The table below lists the density of states near the Fermi level and mean nearest-neighbour distance of 14 films with (001) faces, calculated with r2SCAN in VASP.

| crystal | crystal structure | film | DOS within 0.2 eV of the Fermi level (states/eV per atom) | mean nearest-neighbour distance (Å) |
|---|---|---|---|---|
| YSb(001) | rock salt | 18.4 Å | 0.08 | 3.0729 |
| YAs(001) | rock salt | 23.0 Å | 0.05 | 2.8887 |
| LaSi(001) | Pnma | 12.0 Å | 0.83 | 2.7790 |
| LaGa2(001) | Imma | 4.2 Å | 0.96 | 2.7694 |
| HfMo2Si6(001) | C222 | 19.5 Å | 0.33 | 2.5334 |
| PdPtAs4(001) | P2_1/c | 9.0 Å | 0.43 | 2.4405 |
| LiCoAs(001) | P4/nmm | 12.1 Å | 0.75 | 2.4396 |
| Ni4Pd(001) | C2/m | 10.6 Å | 1.14 | 2.4374 |
| HfNi2Si(001) | Pmma | 6.0 Å | 0.79 | 2.3920 |
| CrMoSi2(001) | P2_1 | 4.7 Å | 0.79 | 2.3339 |
| MoB(001) | Cmcm | 10.7 Å | 0.59 | 2.0502 |
| LiFeO2(001) | I4_1/amd | 6.1 Å | 0.24 | 2.0113 |
| MoO2(001) | Fd-3m | 4.1 Å | 0.29 | 1.9482 |
| PaC2(001) | I4/mmm | 15.2 Å | 0.92 | 1.6837 |

No clear relation between the density of states near the Fermi level and the mean nearest-neighbour distance is apparent in this table. The mean nearest-neighbour distance ranges from 1.6837 Å for PaC2(001) to 3.0729 Å for YSb(001).